**Calculated maximum gap near the Fermi level, change in volume per atom and distance to the site's neighbours of point defects in crystals that contain gallium**

Calculated values of the maximum gap near the Fermi level, change in volume per atom and distance to the site's neighbours are presented for 19 point defects in crystals that contain gallium. The calculations were carried out with the unnamed code at the r2SCAN level.

```
crystal     crystal structure                      defect  max. gap near the Fermi level (eV)  change in volume (%)  mean distance to neighbours (Å)
GaCuSe2                 I-42d  Fe-doped, cell of 32 atoms                               0.223                 -0.22                           2.4143
AlGaPN                 Pmn2_1                    12.5% Mn                               0.270                 -0.72                           2.0025
Ga3InAs4                P-43m  Sn-doped, cell of 32 atoms                               0.332                  2.52                           2.6618
GaAlN2                   P3m1  Si-doped, cell of 48 atoms                               0.339                  3.37                           2.2063
GaIn5N6                  P31m  Pb-doped, cell of 36 atoms                               0.353                  1.28                           2.2693
AlGaInSb2P             C222_1  Si-doped, cell of 24 atoms                               0.392                  0.56                           2.6240
GaAs              zinc blende  Sb-doped, cell of 32 atoms                               0.394                  3.13                           2.7532
InGaZnO4                  R3m  Ir-doped, cell of 28 atoms                               0.468                  2.02                           2.0434
Ga3Sb2P                  Imm2                      20% Te                               0.562                  3.18                           2.7249
GaN               zinc blende  Pt-doped, cell of 54 atoms                               0.680                  0.96                           2.0998
GaP               zinc blende                      25% Na                               1.027                  4.12                           2.7634
LaGaS2O                  Pbcm  As-doped, cell of 40 atoms                               1.445                  4.34                           2.3295
Al2Ga4AsP5               Pmm2                    6.25% Cd                               1.635                  0.88                           2.5210
Sc2Ga5InN8              P-42m  Pb-doped, cell of 32 atoms                               1.648                  2.07                           2.2305
Al2GaAs2P                  Cm                    16.7% Te                               1.748                  1.80                           2.6752
NbGaO4                   C2/m   S-doped, cell of 36 atoms                               2.944                  3.29                           2.2527
Ga2O3                    C2/m  Hf-doped, cell of 30 atoms                               2.944                  4.57                           2.0920
Ca2Ga2O5                 Ima2  Al-doped, cell of 36 atoms                               3.230                 -1.07                           1.9369
MgGa2O4                  Imma  In-doped, cell of 56 atoms                               3.300                  1.51                           2.0396
```

The data provide no clear evidence of a correlation between the maximum gap near the Fermi level and the distance to the site's neighbours. The largest maximum gap near the Fermi level in the table belongs to In-doped MgGa2O4 (3.300 eV), and the smallest to Fe-doped GaCuSe2 (0.223 eV).